LAMMPS 22 Jul 2025 was used to calculate the volume per atom, maximum zone-centre phonon frequency without LO shift and minimum optical phonon frequency of 6 crystals of space group P3m1 that contain germanium with Tersoff, and the results were entered in the table.

```json
[
  {"crystal": "Si2Ge", "volume per atom (Å³)": 20.85, "max. phonon at Γ, no LO shift (cm⁻¹)": 513, "min. optical phonon at Γ (cm⁻¹)": 106.5},
  {"crystal": "Si7Ge5", "volume per atom (Å³)": 21.06, "max. phonon at Γ, no LO shift (cm⁻¹)": 521, "min. optical phonon at Γ (cm⁻¹)": 60.3},
  {"crystal": "Si3Ge", "volume per atom (Å³)": 20.64, "max. phonon at Γ, no LO shift (cm⁻¹)": 518, "min. optical phonon at Γ (cm⁻¹)": 144.3},
  {"crystal": "Si5Ge3", "volume per atom (Å³)": 20.95, "max. phonon at Γ, no LO shift (cm⁻¹)": 511, "min. optical phonon at Γ (cm⁻¹)": 80.8},
  {"crystal": "SiGe7", "volume per atom (Å³)": 22.28, "max. phonon at Γ, no LO shift (cm⁻¹)": 424, "min. optical phonon at Γ (cm⁻¹)": 74.6},
  {"crystal": "SiGe5", "volume per atom (Å³)": 22.16, "max. phonon at Γ, no LO shift (cm⁻¹)": 425, "min. optical phonon at Γ (cm⁻¹)": 93.8}
]
```

The largest volume per atom was calculated for SiGe7, at 22.28 Å³, and the smallest volume per atom for Si3Ge, at 20.64 Å³. A higher minimum optical phonon frequency mostly went together with a smaller volume per atom. Compared with Si7Ge5, SiGe7 had a higher minimum optical phonon frequency, 74.6 cm⁻¹ against 60.3 cm⁻¹, but a larger volume per atom, 22.28 Å³ against 21.06 Å³, contrary to the tendency.